**Calculated minimum direct gaps of crystals that contain titanium**

With SIESTA 5.4.2, the minimum direct gaps were computed at the vdW-DF level for 7 crystals that contain titanium, which are collected in the following table. Relaxed structures from PBE served as input for the calculations reported here. Unlike the other columns, the mean atomic mass is determined by the composition alone and does not come from the calculations.

```
crystal     structure  minimum direct gap (eV)  mean atomic mass (u)
TiO2           rutile                    1.811                    27
ZrTi3O8          Cmmm                    2.011                    30
TiZnO3            R-3                    3.149                    32
Sr2ZrTiO6        Amm2                    3.262                    41
KSrTiBiO6       F-43m                    0.517                    48
Ba3HfTi2O9       Pmm2                    2.591                    55
ZrTi2Pb3O9       Pmm2                    2.438                    64
```

The largest minimum direct gap in the table is found for Sr2ZrTiO6 (3.262 eV), the smallest for KSrTiBiO6 (0.517 eV). Within this set of crystals, the mean atomic mass cannot be inferred from the minimum direct gap, since no clear connection between the two is present.